# Calculated bulk modulus, density, Poisson's ratio and lattice parameter a of crystals with the rock-salt structure

For 10 crystals with the rock-salt structure, the bulk modulus, density, Poisson's ratio and lattice parameter a were calculated with PET-OMat-S using UPET, and the values are given below.

\begin{tabular}{lrrrr}
\hline
crystal & bulk modulus (GPa) & density (g/cm³) & Poisson's ratio & a (Å) \\
\hline
TaAs & 153.20 & 11.60 & 0.36 & 5.2723 \\
InN & 150.30 & 8.17 & 0.25 & 4.7140 \\
NiO & 177.06 & 6.58 & 0.28 & 4.2252 \\
FeSe & 110.09 & 6.47 & 0.46 & 5.1721 \\
CrTe & 59.70 & 6.34 & 0.31 & 5.7290 \\
YO & 123.73 & 6.25 & 0.22 & 4.8123 \\
ZnSe & 77.95 & 6.15 & 0.32 & 5.3810 \\
TlCl & 19.22 & 5.74 & 0.34 & 6.5235 \\
BaSe & 35.30 & 4.80 & 0.25 & 6.6875 \\
AlAs & 73.25 & 4.52 & 0.27 & 5.3086 \\
\hline
\end{tabular}

The highest density in the table is found for TaAs (11.60 g/cm³), the lowest for AlAs (4.52 g/cm³). A tendency is seen for the bulk modulus to rise with the density: a higher density mostly goes with a higher bulk modulus. An exception is found in CrTe and ZnSe: the density of CrTe is higher (6.34 g/cm³ against 6.15 g/cm³), yet its bulk modulus is lower (59.70 GPa against 77.95 GPa). A further exception is found for TlCl and AlAs: the density of TlCl is higher (5.74 g/cm³ against 4.52 g/cm³), yet its bulk modulus is lower (19.22 GPa against 73.25 GPa).